# Computed Fermi velocity and density of states near the Fermi level for crystals of space group R-3m

Runs in VASP with LAK gave the Fermi velocity and density of states near the Fermi level of the 13 crystals of space group R-3m listed in the table. Before these runs, the structures had been relaxed using PBE.

| crystal | mean Fermi velocity (×10⁵ m/s) | DOS within 0.2 eV of the Fermi level (states/eV per atom) |
|---|---|---|
| TiAl | 3.034 | 1.00 |
| TiCo | 3.759 | 0.97 |
| RuRe | 5.669 | 0.93 |
| Hg2TeSe | 5.523 | 0.57 |
| AlMo | 6.298 | 0.55 |
| TiMoN2 | 5.374 | 0.51 |
| TiWN2 | 6.051 | 0.50 |
| CuAuO2 | 3.344 | 0.48 |
| ZrWN2 | 6.314 | 0.45 |
| MnCuS2 | 5.985 | 0.29 |
| MnCuSe2 | 6.705 | 0.27 |
| MnCuTe2 | 8.137 | 0.27 |
| Hf2CN | 9.514 | 0.21 |

TiAl came out with the highest density of states near the Fermi level (1.00 states/eV per atom), while Hf2CN had the lowest density of states near the Fermi level (0.21 states/eV per atom). In most cases, a crystal with a higher Fermi velocity showed a lower density of states near the Fermi level. Against this tendency, the density of states near the Fermi level of RuRe (0.93 states/eV per atom) was higher than that of CuAuO2 (0.48 states/eV per atom), even though RuRe had the higher Fermi velocity (5.669 ×10⁵ m/s against 3.344 ×10⁵ m/s). Mean density of states near the Fermi level: 0.28 states/eV per atom for the 3 crystals that contain manganese, 0.62 states/eV per atom for the others.